For 8 films with (001) faces that contain oxygen, band gap, ionisation energy and electron affinity were calculated with PBE in CP2K 2026.2. The table sums up what came out. We did not relax the structures in this step. That had already been done with PBEsol.

| crystal | crystal structure | film | band gap (eV) | ionisation energy (eV) | electron affinity (eV) |
|---|---|---|---|---|---|
| GaInO3(001) | C2/m | 17.7 Å | 0.6 | 6.5 | 5.9 |
| SnO2(001) | Pa-3 | 7.7 Å | 0.7 | 7.4 | 6.7 |
| SiGeO4(001) | P-42_1m | 11.1 Å | 0.9 | 6.3 | 5.4 |
| Ag2CO3(001) | P2_1/m | 4.9 Å | 1.5 | 5.8 | 4.3 |
| MgTa2O6(001) | P4_2/mnm | 4.6 Å | 1.7 | 7.4 | 5.7 |
| ZrTiO4(001) | I4_1/a | 7.8 Å | 3.1 | 7.4 | 4.3 |
| MgHf2O5(001) | Cmcm | 5.2 Å | 3.4 | 5.5 | 2.1 |
| HfO2(001) | rutile | 6.4 Å | 4.3 | 6.5 | 2.2 |

In most cases a larger electron affinity goes along with a smaller band gap. SnO2(001) goes against this: its electron affinity is larger than that of GaInO3(001) (6.7 eV against 5.9 eV), yet its band gap is larger (0.7 eV against 0.6 eV). The band gap is largest for HfO2(001), at 4.3 eV, and smallest for GaInO3(001), at 0.6 eV.